# Calculated distance to the site's neighbours and change in volume per atom for point defects in crystals that contain tantalum

This entry holds the distance to the site's neighbours and change in volume per atom of 18 point defects in crystals that contain tantalum, as calculated with PBE in the unnamed code.

| crystal | crystal structure | defect | mean distance to neighbours (Å) | change in volume (%) |
|---|---|---|---|---|
| Ta2NbC3 | P-3m1 | V-doped, cell of 24 atoms | 2.202 | -1.405 |
| Ta2NbGe6 | C222 | W-doped, cell of 36 atoms | 2.793 | -0.485 |
| Ti3TaSi4 | Pmmm | W-doped, cell of 32 atoms | 2.769 | -0.428 |
| Zr3Ta2C5 | R-3m | 5% N | 2.325 | -0.351 |
| Ta3NbO8 | P4/mmm | Sc-doped, cell of 48 atoms | 2.229 | -0.044 |
| Ta3Mo3N4 | P4mm | 5% O | 2.260 | 0.097 |
| TaN | WC type | C-doped, cell of 36 atoms | 2.233 | 0.328 |
| Ba2ScTaO6 | P4/mmm | N-doped, cell of 40 atoms | 1.956 | 0.412 |
| TaCo2Ir | P4/mmm | Au-doped, cell of 32 atoms | 2.685 | 0.573 |
| TaW2 | Fmmm | 12.5% Nb, −1.2% biaxial strain in the (001) plane | 2.967 | 0.697 |
| TaNb3Sb4 | Cm | Zr-doped, cell of 32 atoms | 2.868 | 0.781 |
| Ti3Ta3Cu2Ru4 | P-3m1 | 16.7% Sc | 2.922 | 1.020 |
| TaV4Cr | F-43m | Zr-doped, cell of 24 atoms | 2.973 | 1.204 |
| YTaO4 | P2/c | 12.5% N | 1.953 | 1.359 |
| Sr4TaAlO8 | C2/m | 12.5% N | 2.057 | 1.374 |
| Hf2TaNbC4 | C2/m | 25% Y | 2.415 | 2.753 |
| Ba3Ti2TaO9 | P-3m1 | As-doped, cell of 30 atoms | 2.360 | 6.073 |
| Ta3NbN4 | Cmm2 | 25% S | 2.366 | 10.947 |

Ta3NbN4 with 25% S has the largest change in volume per atom here, at 10.947 %, and V-doped Ta2NbC3 the smallest, at -1.405 %. There is no clear link between distance to the site's neighbours and change in volume per atom in this set. Zr3Ta2C5 with 5% N and As-doped Ba3Ti2TaO9 have nearly the same distance to the site's neighbours (2.325 Å and 2.360 Å), but their changes in volume per atom differ clearly, -0.351 % against 6.073 %.